## Calculated band gap and effective hole mass of crystals of space group Cm that contain phosphorus

Calculated with PBEsol in VASP, the band gap and effective hole mass of 8 crystals of space group Cm that contain phosphorus are summarized in the following table.

| crystal | band gap (eV) | hole mass (mₑ) |
|---|---|---|
| Al5As2P3 | 1.31 | 0.304 |
| Al3In3AsP5 | 1.45 | 0.287 |
| Al5In3P8 | 1.38 | 0.288 |
| Al5GaAs5P | 1.28 | 0.222 |
| Al2Ga5InP8 | 1.19 | 0.301 |
| Al2Ga4AsP5 | 1.32 | 0.289 |
| Al2In3P5 | 1.12 | 0.235 |
| Al5Sb2P3 | 0.58 | 0.304 |

Within this set, the band gap shows no evident dependence on the effective hole mass.

Not all of these crystals are necessarily accessible, since calculations of this kind do not address whether they can be made, and some exist only on paper.